**Table of density of states near the Fermi level and elastic constant C44 across crystals of space group I4/mmm**

Using r2SCAN in the unnamed code, we computed the density of states near the Fermi level and elastic constant C44 of 8 crystals of space group I4/mmm. The table summarizes what came out.

```
crystal   DOS within 0.2 eV of the Fermi level (states/eV per atom)  C44 (GPa)
Zn2AlCu5                                                      0.260         97
HfTa3C4                                                       0.271        195
CuAgSn                                                        0.321          9
Ti2MoCN2                                                      0.395        146
ThPd2Ge2                                                      0.424         61
Al3Mo                                                         0.667        100
TiMo2                                                         0.761         69
Ni8W                                                          1.180        145
```

The elastic constant C44 and the density of states near the Fermi level of these crystals do not follow each other in any clear way. The highest density of states near the Fermi level in the table belongs to Ni8W, and the lowest density of states near the Fermi level belongs to Zn2AlCu5.